The table below lists the volume per atom, minimum optical phonon frequency and maximum zone-centre phonon frequency without LO shift of 10 crystals of two elements, all calculated with PW91 in SIESTA.

| crystal | volume per atom (Å³) | min. optical phonon at Γ (cm⁻¹) | max. phonon at Γ, no LO shift (cm⁻¹) |
|---|---|---|---|
| TaB2 (P6/mmm) | 9.3 | 400.64 | 813 |
| NbP (WC type) | 16.2 | 320.28 | 359 |
| Ti2O3 (R-3c) | 10.5 | 202.14 | 534 |
| FePd3 (Cu3Au type) | 14.7 | 134.44 | 222 |
| ScAg2 (I4/mmm) | 18.8 | 126.85 | 205 |
| ScAu2 (I4/mmm) | 18.4 | 102.89 | 216 |
| Na3As (Fm-3m) | 23.1 | 75.48 | 168 |
| AgP2 (P2_1/c) | 19.4 | 56.56 | 458 |
| Mg3Bi2 (P-3m1) | 29.1 | 49.45 | 237 |
| WO3 (P6/mmm) | 15.3 | -278.11 | 964 |

Of all the crystals in the table, Mg3Bi2 has the largest volume per atom, at 29.1 Å³, and TaB2 the smallest volume per atom, at 9.3 Å³. The volume per atom runs against the minimum optical phonon frequency here. In most pairs of crystals, the one with the higher minimum optical phonon frequency has the smaller volume per atom. One exception is worth pointing out: ScAg2 has a higher minimum optical phonon frequency than WO3 (126.85 cm⁻¹ against -278.11 cm⁻¹), but its volume per atom is larger, 18.8 Å³ compared with 15.3 Å³.

In the table of phonon frequencies, a negative entry is how an imaginary frequency is usually written. An imaginary frequency means that the structure is not stable in this form.